Worked example with crystals of space group R-3m: band gaps

Below you will find 6 crystals of space group R-3m. Their band gaps were calculated with LDA+SOC, and GPAW was the program used. The structures used here were relaxed beforehand with a different method, PBE+D3(BJ). The mean atomic mass in the table is not a calculated result. It follows directly from the chemical formula.

| crystal | band gap (eV) | mean atomic mass (u) |
|---|---|---|
| MgCl2 | 5.188 | 31.7 |
| CaCl2 | 4.878 | 37.0 |
| ZnCl2 | 3.863 | 45.4 |
| MoS2 | 0.000 | 53.4 |
| CdCl2 | 3.068 | 61.1 |
| TaS2 | 0.000 | 81.7 |

Next, compare band gap and mean atomic mass. In this table, a larger band gap usually goes along with a lower mean atomic mass. Exceptions do occur, such as CdCl2 compared with MoS2. With 3.068 eV against 0.000 eV, CdCl2 has the larger band gap, but its mean atomic mass (61.1 u) is higher than that of MoS2 (53.4 u).